Computed minimum direct gaps for crystals of three elements

This memo covers 8 crystals of three elements. Their minimum direct gaps come from rSCAN calculations run in VASP and are given in the table that follows. Structural relaxation was done separately, with r2SCAN, ahead of the calculations reported here. Unlike the other columns, the mean atomic mass needs no calculation, since the formula alone determines it.

| crystal | structure | mean atomic mass (u) | minimum direct gap (eV) |
|---|---|---|---|
| Si14GePb | P-4m2 | 42.1 | 0.2 |
| SrZrO3 | Pnma | 45.4 | 4.3 |
| K2SnCl6 | P4/mnc | 45.5 | 3.2 |
| SrSnO3 | I4/mcm | 50.9 | 2.4 |
| Cs2PdF6 | Fm-3m | 54.0 | 2.7 |
| HfSnO4 | Cmmm | 60.2 | 3.0 |
| Al3Sb2As | Imm2 | 66.6 | 1.4 |
| Al6Sb5As | Cm | 70.5 | 1.2 |

Of the crystals listed, SrZrO3 has the largest minimum direct gap (4.3 eV) and Si14GePb has the smallest minimum direct gap (0.2 eV). Comparing the mean atomic mass column with the minimum direct gap column, we find no clear pattern between the two. Splitting the table by whether the crystals contain oxygen gives a mean minimum direct gap of 3.2 eV for those 3 crystals and 1.7 eV for the rest.